Results for crystals of three elements: minimum direct gaps

Below are 13 crystals of three elements. Their minimum direct gaps come from SCAN calculations run in GPAW. Before these calculations, the structures had been relaxed with PBEsol. Mean atomic masses are given for comparison. They follow from the formula and are not an output of the calculations.

```
crystal   structure  minimum direct gap (eV)  mean atomic mass (u)
YGa5N6           Cm                     2.26                 43.46
Ga3As2P        P3m1                     1.18                 65.00
Mg3ZnSe4      P-6m2                     1.21                 56.77
Mg2SeS          R3m                     3.39                 39.91
LiTaO3          R3c                     4.23                 47.18
InAlN2        I-42d                     1.79                 42.45
LiBiO3          R3c                     1.20                 52.78
Cd2SeS         P3m1                     1.14                 83.96
Al2BP3         P3m1                     1.59                 26.28
AlIn2P3       I-4m2                     1.76                 58.26
Be4TeO7       F-43m                     2.06                 22.97
Cd2SeS          R3m                     1.07                 83.96
GaInP2         P3m1                     1.02                 61.62
```

On the whole, the minimum direct gap falls as the mean atomic mass rises: where the mean atomic mass is higher, the minimum direct gap tends to be smaller. One case against the tendency: LiTaO3 has a mean atomic mass of 47.18 u and Al2BP3 one of 26.28 u, but the minimum direct gap of LiTaO3 (4.23 eV) is larger than that of Al2BP3 (1.59 eV). The same holds for Mg2SeS against Be4TeO7. With 39.91 u, the mean atomic mass of Mg2SeS is higher than that of Be4TeO7 (22.97 u), and still the minimum direct gap of Mg2SeS, 3.39 eV, is larger than that of Be4TeO7, 2.06 eV.